The table below lists the defect formation energy and gap between filled and empty levels of 7 point defects in crystals that contain indium, calculated with PBEsol in GPAW 26.7.0.

```json
[
  {"crystal": "AlInO3", "crystal structure": "R32", "defect": "In vacancy, cell of 39 atoms", "defect formation energy (eV)": 7.485, "gap between filled and empty levels (eV)": 0.05},
  {"crystal": "GaIn3As4", "crystal structure": "Cm", "defect": "In vacancy (site 3 of 3), cell of 31 atoms", "defect formation energy (eV)": 3.175, "gap between filled and empty levels (eV)": 0.00},
  {"crystal": "YScInN3", "crystal structure": "P3m1", "defect": "N interstitial, cell of 25 atoms", "defect formation energy (eV)": 2.637, "gap between filled and empty levels (eV)": 0.00},
  {"crystal": "In2SbAs", "crystal structure": "R3m", "defect": "As-on-In antisite (next to 1 As and 3 Sb), cell of 28 atoms", "defect formation energy (eV)": 1.095, "gap between filled and empty levels (eV)": 0.00},
  {"crystal": "AlInSbP", "crystal structure": "P-4m2", "defect": "P-on-Sb antisite, cell of 32 atoms", "defect formation energy (eV)": -0.586, "gap between filled and empty levels (eV)": 0.14},
  {"crystal": "AlIn3PN3", "crystal structure": "Pm", "defect": "P-on-In antisite (site 2 of 3), cell of 32 atoms", "defect formation energy (eV)": -0.747, "gap between filled and empty levels (eV)": 0.30},
  {"crystal": "Al3InO6", "crystal structure": "R3", "defect": "Al-on-In antisite, cell of 40 atoms", "defect formation energy (eV)": -3.471, "gap between filled and empty levels (eV)": 3.89}
]
```

By and large, defect formation energy decreases as gap between filled and empty levels increases across these crystals. Compare the In vacancy in AlInO3 with the N interstitial in YScInN3. The gap between filled and empty levels of the In vacancy in AlInO3 is larger (0.05 eV against 0.00 eV), yet its defect formation energy (7.485 eV) is higher than that of the N interstitial in YScInN3 (2.637 eV).

The defects are neutral, and their energies are for atoms exchanged with the pure elements.